Using PBE in Quantum ESPRESSO, the minimum direct gaps were calculated for 13 crystals of space group Cmcm, and these values make up the table below. The mean atomic mass is included for comparison, and it is obtained from the chemical formula rather than from the calculations.

| crystal | minimum direct gap (eV) | mean atomic mass (u) |
|---|---|---|
| MoTeO6 | 0.17 | 39.9 |
| CuAgS | 0.27 | 67.8 |
| TaVO5 | 0.98 | 44.6 |
| Nb3N5 | 1.06 | 43.6 |
| MgSn2O5 | 1.91 | 42.7 |
| Al2GaN3 | 2.36 | 27.6 |
| MgTi2O5 | 2.87 | 25.0 |
| LaLu2NbO7 | 3.03 | 63.1 |
| LiNbO3 | 3.42 | 29.6 |
| NaTaO3 | 4.03 | 50.4 |
| MgZr2O5 | 4.42 | 35.8 |
| MgHf2O5 | 4.91 | 57.7 |
| Cs2LiCl3 | 5.15 | 63.2 |

The two ends of the range of minimum direct gap are Cs2LiCl3, with the largest minimum direct gap of 5.15 eV, and MoTeO6, with the smallest minimum direct gap of 0.17 eV. There is no clear link between the mean atomic mass and the minimum direct gap in the data collected here. For the series MgTi2O5 2.87 eV, MgZr2O5 4.42 eV, MgHf2O5 4.91 eV, in which a single element moves down its group of the periodic table, each step brings an increase in minimum direct gap.